Each row of the table is one of 15 crystals of space group Fm-3m that contain oxygen. The columns give the lattice parameter a and formation energy. All entries were obtained with PBEsol in the unnamed code.

| crystal | a (Å) | formation energy (eV/atom) |
|---|---|---|
| AlFeBi2O6 | 7.510 | -1.59 |
| LiOsSi2O6 | 7.534 | -0.76 |
| LiOsGe2O6 | 7.590 | -0.95 |
| SrMgTi2O6 | 7.696 | -2.92 |
| LiOsSn2O6 | 7.767 | -1.21 |
| LiOsPb2O6 | 7.853 | -1.28 |
| Ba2LiRuO6 | 7.981 | -2.00 |
| SrCaNb2O6 | 8.001 | -2.87 |
| ScNbPb2O6 | 8.096 | -2.34 |
| K2TaBiO6 | 8.145 | -1.94 |
| Ba2ScTaO6 | 8.191 | -3.30 |
| ZrHfPb2O6 | 8.260 | -2.51 |
| Ba2ZrHfO6 | 8.338 | -3.40 |
| LaNbSn2O6 | 8.553 | -2.01 |
| PaBa2SmO6 | 8.824 | -3.22 |

The lattice parameter a and the formation energy tend to move in opposite directions. This holds for most entries. K2TaBiO6 does not fit this pattern when set beside SrMgTi2O6. Its lattice parameter a is larger, 8.145 Å against 7.696 Å. Its formation energy is higher, -1.94 eV/atom against -2.92 eV/atom. The tendency also fails for LaNbSn2O6 relative to SrCaNb2O6. Here LaNbSn2O6 is the crystal with the larger lattice parameter a, 8.553 Å as opposed to 8.001 Å. Its formation energy, however, is higher than that of SrCaNb2O6, with -2.01 eV/atom as opposed to -2.87 eV/atom. A similar lattice parameter a does not imply a similar formation energy. K2TaBiO6 has 8.145 Å and Ba2ScTaO6 has 8.191 Å. The formation energies are -1.94 eV/atom and -3.30 eV/atom. The series LiOsSi2O6 -0.76 eV/atom, LiOsGe2O6 -0.95 eV/atom, LiOsSn2O6 -1.21 eV/atom, LiOsPb2O6 -1.28 eV/atom follows one group of the periodic table downward. Each step lowers the formation energy. The highest formation energy in the table belongs to LiOsSi2O6, with -0.76 eV/atom. The lowest belongs to Ba2ZrHfO6, with -3.40 eV/atom.